# Comparing formation energy and maximum atomic spin moment across crystals of space group R-3m

In this example we look at 13 crystals of space group R-3m. For each of them the table gives the formation energy and maximum atomic spin moment, all calculated with PBEsol using GPAW.

| crystal | formation energy (eV/atom) | max. spin moment of an atom (μB) |
|---|---|---|
| CoCuW4 | 0.923 | 0.68 |
| Co4AgPd3 | 0.206 | 1.84 |
| Fe3Mo3Sn2 | 0.158 | 2.23 |
| CrFeIr4Ge2 | 0.003 | 2.90 |
| Fe5Co4Ni | 0.001 | 2.70 |
| TaNbCo4 | -0.231 | 0.23 |
| Al2FeCo4Mo | -0.265 | 2.74 |
| Fe2SeO | -0.312 | 2.85 |
| ScVAs2 | -0.802 | 1.49 |
| ZnCoO2 | -0.940 | 2.52 |
| Ba3Mn2Se8 | -1.008 | 1.90 |
| Fe3Co3O8 | -1.087 | 3.07 |
| Cs4Ni3HgF12 | -2.108 | 1.66 |

If we sort the table by maximum atomic spin moment, Fe3Co3O8 comes out on top with 3.07 μB, and TaNbCo4 sits at the bottom with 0.23 μB. The maximum atomic spin moment and the formation energy do not seem to follow each other in any clear way for the crystals listed.